**Elastic constant C12, Debye temperature and shear modulus of crystals of space group P4/mmm**

Here are 14 crystals of space group P4/mmm with their elastic constant C12, Debye temperature and shear modulus, all calculated with PBEsol in the unnamed code.

```
crystal	C12 (GPa)	elastic Debye temperature (K)	shear modulus (GPa)
Cs2AuPBr6	24.6	171.3	13.8
Al6CuW	118.3	301.0	27.6
Nb2CoRu	173.9	303.4	47.4
Al2CuPt	86.3	319.7	49.3
TiTaGe2	168.9	318.1	54.6
Ca2Cr2O5	189.6	532.3	55.1
HfZn2Ge	87.6	323.0	59.9
HfZn2Ga	86.0	360.2	74.8
Ta2Al5Cu	140.3	445.4	85.0
BaCaHf2O6	82.7	477.7	90.3
Al5AgWMo	151.5	485.8	94.8
Sc3GaN4	76.1	818.1	151.3
HfV3N4	253.7	678.1	159.7
Sc3AlN4	77.8	935.4	167.3
```

The Debye temperature is highest for Sc3AlN4, at 935.4 K, and lowest for Cs2AuPBr6, at 171.3 K. The Debye temperature and the shear modulus mostly go together. A higher Debye temperature usually comes with a higher shear modulus. Against this tendency, Ca2Cr2O5 has a higher Debye temperature than Ta2Al5Cu (532.3 K against 445.4 K) and yet a lower shear modulus (55.1 GPa against 85.0 GPa). The mean Debye temperature is 810.5 K among the crystals that contain nitrogen (there are 3) and 367.1 K among the others.